This file covers 6 crystals of space group Pm. Their mean nearest-neighbour distance and density are results of calculations with SevenNet-l3i5+D3(BJ) in SevenNet 0.13.0, not measured values.

| crystal | mean nearest-neighbour distance (Å) | density (g/cm³) |
|---|---|---|
| Li2C2SN2O | 1.4541 | 1.61 |
| NaCuH2S2 | 1.7270 | 2.79 |
| MgZn3O4 | 1.9812 | 4.88 |
| In4Se3S | 2.6103 | 5.22 |
| Th2SeS5 | 2.5244 | 5.72 |
| BaPb3O4 | 2.2944 | 8.64 |

As a tendency, the mean nearest-neighbour distance is larger for crystals whose density is higher. One case that departs from this is BaPb3O4, whose density of 8.64 g/cm³ exceeds the 5.22 g/cm³ of In4Se3S, while its mean nearest-neighbour distance of 2.2944 Å is smaller than the 2.6103 Å of In4Se3S.